The table lists the substitution energy and maximum gap near the Fermi level of 8 lead-doped crystals, all calculated with r2SCAN in the unnamed code.

| crystal | crystal structure | defect | substitution energy (eV) | max. gap near the Fermi level (eV) |
|---|---|---|---|---|
| Cu2ZnSnS4 | I-4 | Pb-doped, cell of 32 atoms | 1.9 | 0.39 |
| InN | wurtzite | Pb-doped, cell of 36 atoms | 2.0 | 0.21 |
| ZnS | P6_3mc | Pb-doped, cell of 32 atoms | 2.3 | 1.52 |
| LiNb3O8 | Cmcm | Pb-doped, cell of 48 atoms | 2.4 | 2.81 |
| NaSrIn3P4 | P-43m | Pb-doped, cell of 36 atoms | 2.8 | 0.54 |
| SrHfO3 | I4/mcm | Pb-doped, cell of 40 atoms | 4.5 | 4.60 |
| SiO2 | P4_12_12 | Pb-doped, cell of 24 atoms | 7.7 | 3.76 |
| Al2O3 | Pbcn | Pb-doped, cell of 40 atoms | 8.5 | 3.00 |

The substitution energy ranges from 1.9 eV for Pb-doped Cu2ZnSnS4 to 8.5 eV for Pb-doped Al2O3. The maximum gap near the Fermi level and the substitution energy mostly rise together in this table. Pb-doped SrHfO3 and Pb-doped Al2O3 run against this trend: Pb-doped SrHfO3 has the larger maximum gap near the Fermi level (4.60 eV against 3.00 eV), yet its substitution energy is lower, 4.5 eV against 8.5 eV. The 4 crystals that contain oxygen have a mean substitution energy of 5.8 eV, the others one of 2.2 eV.

The defects are neutral, and their energies refer to atoms exchanged with the pure elements.